## Table of formation energies for crystals that contain selenium

The table below lists the formation energies of 10 crystals that contain selenium, calculated with PBE in Quantum ESPRESSO. The mean atomic mass in the table is not a result of the calculations but follows directly from the formula.

| crystal | mean atomic mass (u) | formation energy (eV/atom) |
|---|---|---|
| NaSe2N (Imm2) | 48.73 | 0.197 |
| Co2SeC (Pmn2_1) | 52.21 | 0.176 |
| PtMoSe4 (Cmmm) | 101.15 | −0.133 |
| GeBi2Te2Se2 (Imm2) | 129.10 | −0.143 |
| Sn3TeSe2 (Immm) | 106.95 | −0.370 |
| NbVSe4 (Pmma) | 76.62 | −0.421 |
| In2Se3 (Ia-3) | 93.31 | −0.444 |
| Mg2SeS (R3m) | 39.91 | −1.333 |
| Mg2SeS (P3m1) | 39.91 | −1.337 |
| Lu4HfSe4O4 (C2/m) | 96.79 | −2.725 |

The lowest formation energy is obtained for Lu4HfSe4O4 (−2.725 eV/atom) and the highest formation energy for NaSe2N (0.197 eV/atom). Within this table, formation energy cannot be predicted from mean atomic mass in any evident way.